This table collects change in volume per atom, substitution energy and distance to the site's neighbours for 11 gold-doped crystals, all obtained from PET-MAD-S 1.6 calculations in UPET.

| crystal | crystal structure | defect | change in volume (%) | substitution energy (eV) | mean distance to neighbours (Å) |
|---|---|---|---|---|---|
| Li2Sn5 | P4/mbm | Au-doped, cell of 28 atoms | 0.7 | 1.2 | 3.148 |
| Cd | hcp | Au-doped, cell of 36 atoms | -1.1 | -0.4 | 3.094 |
| Al3Pd2 | C2/m | Au-doped, −1.5% biaxial strain in the (11-20) plane, cell of 30 atoms | 0.4 | 0.9 | 2.715 |
| CaMgHf2P4 | P4/mmm | Au-doped, cell of 64 atoms | -0.1 | 2.5 | 2.596 |
| Ag | fcc | Au-doped, cell of 27 atoms | 0.0 | -0.2 | 2.918 |
| Pt2MoSi3 | Pmc2_1 | Au-doped, cell of 24 atoms | 0.6 | 1.6 | 2.539 |
| ZnAgPt2 | P4/mmm | Au-doped, cell of 32 atoms | 0.1 | 0.1 | 2.871 |
| Al3Ag | C2/m | Au-doped, cell of 36 atoms | 0.0 | -0.5 | 2.838 |
| ZnCdO2 | R-3m | Au-doped, cell of 28 atoms | 2.6 | 3.4 | 2.264 |
| TaCo2Ir | P4/mmm | Au-doped, cell of 32 atoms | 0.5 | 1.2 | 2.661 |
| Mg2Zn4Te3S3 | Cm | Au-doped, cell of 36 atoms | -0.2 | 1.7 | 2.690 |

The extremes of distance to the site's neighbours are 3.148 Å for Au-doped Li2Sn5 and 2.264 Å for Au-doped ZnCdO2. As a rule, the substitution energy is lower for the crystals whose distance to the site's neighbours is larger. One exception is Au-doped Li2Sn5 against Au-doped Al3Ag: Au-doped Li2Sn5 has the larger distance to the site's neighbours (3.148 Å against 2.838 Å), yet its substitution energy is higher (1.2 eV against -0.5 eV).

Conventions: neutral defects, atoms exchanged with the pure elements.